### Densities of states near the Fermi level of crystals of space group P4/mmm

We take 12 crystals of space group P4/mmm and compare their densities of states near the Fermi level, calculated with PBE using CP2K 2026.2. Structure relaxation was done first, with PBEsol, and the values here build on those structures. The mean atomic mass column comes from the formula alone, not from the calculations.

```
crystal    DOS within 0.2 eV of the Fermi level (states/eV per atom)  mean atomic mass (u)
NiPt2Os                                                        1.270                 159.8
CoRu7                                                          1.118                  95.8
Sc2V2NiAu                                                      1.027                  74.6
Ta2NbRu3                                                       0.767                 126.3
YMo4N5                                                         0.724                  54.3
HfCo2Si                                                        0.691                  81.1
Ti2NbMoN4                                                      0.534                  42.6
Sc6InB2Sb                                                      0.295                  52.8
La2ScVO6                                                       0.275                  47.0
Ba2TiTaO6                                                      0.221                  59.9
Zn3SnO4                                                        0.091                  47.4
Zn3GeO4                                                        0.063                  41.6
```

The density of states near the Fermi level spans from Zn3GeO4, at 0.063 states/eV per atom, to NiPt2Os, at 1.270 states/eV per atom. Sort by density of states near the Fermi level and the mean atomic mass mostly climbs along, though a few crystals step out of line. Take Ti2NbMoN4 and Ba2TiTaO6: the density of states near the Fermi level is higher for Ti2NbMoN4 (0.534 states/eV per atom against 0.221 states/eV per atom), but the mean atomic mass is lower (42.6 u against 59.9 u). Split the table: the 4 crystals that contain oxygen average 0.163 states/eV per atom in density of states near the Fermi level, the remaining ones 0.803 states/eV per atom.